Crystals of four elements: density and volume per atom

Calculations with SevenNet-l3i5+D3(BJ), performed in SevenNet, yield the density and volume per atom of the 7 crystals of four elements listed below. Unlike the other columns, the mean atomic mass is obtained from the formula and not from calculation. Not all of these crystals are necessarily accessible in practice. Calculations of this kind do not settle the question, and some of the crystals exist only on paper.

| crystal | density (g/cm³) | volume per atom (Å³) | mean atomic mass (u) |
|---|---|---|---|
| Al2BiPO8 (P222) | 3.86 | 15.11 | 35.16 |
| Na2La2SbCl5 (I4/mmm) | 3.14 | 32.95 | 62.28 |
| ScNbGe2O8 (I-4) | 5.57 | 10.21 | 34.26 |
| CsRbSnF6 (P-3m1) | 4.48 | 18.59 | 50.12 |
| Cd3Hg4Se3S4 (R3m) | 6.56 | 27.22 | 107.48 |
| Bi2Sb2Te3Se3 (R3m) | 7.18 | 29.65 | 128.12 |
| Sc2TaNbO8 (Cmmm) | 5.64 | 12.05 | 40.98 |

A larger volume per atom goes, as a rule, with a higher mean atomic mass. Of Al2BiPO8 and Sc2TaNbO8, it is Al2BiPO8 that has the larger volume per atom (15.11 Å³, against 12.05 Å³ for Sc2TaNbO8). Its mean atomic mass, however, is lower: 35.16 u against 40.98 u.